Table of c-axis Drude plasma energy and elastic constant C44 for crystals that contain nickel

The table below lists the c-axis Drude plasma energy and elastic constant C44 I have calculated so far for 16 crystals that contain nickel, using PBEsol in VASP.

| crystal | structure | c-axis Drude plasma energy (eV) | C44 (GPa) |
|---|---|---|---|
| MnFeNi | P3m1 | 3.667 | 115.6 |
| Al3Ni2Ru | P4/mmm | 3.729 | 116.3 |
| In2Ni2Au | P3m1 | 4.209 | 36.0 |
| InNi2Au | P4/mmm | 4.217 | 97.8 |
| NbNi2Si2 | I4/mmm | 4.289 | 91.5 |
| TiNiSi4 | P4/mmm | 4.330 | 123.0 |
| TaAl3Ni2 | P4/mmm | 4.840 | 128.6 |
| AlNi2Cu | P4/mmm | 4.865 | 141.2 |
| FeNiPt | P3m1 | 5.167 | 79.6 |
| Al3NiAg2 | P4/mmm | 5.636 | 61.8 |
| FeCoNi | I4mm | 5.708 | 121.4 |
| LuNi2Si2 | I4/mmm | 6.130 | 86.4 |
| NiRu2 | P-3m1 | 6.198 | 121.0 |
| NiAuSn4 | P4/mmm | 6.648 | 5.6 |
| NiPt2Os | P4/mmm | 6.658 | 151.9 |
| AlNi | WC type | 8.246 | 96.5 |

The c-axis Drude plasma energy ranges from 3.667 eV for MnFeNi to 8.246 eV for AlNi. I see no clear relation between elastic constant C44 and c-axis Drude plasma energy in this table.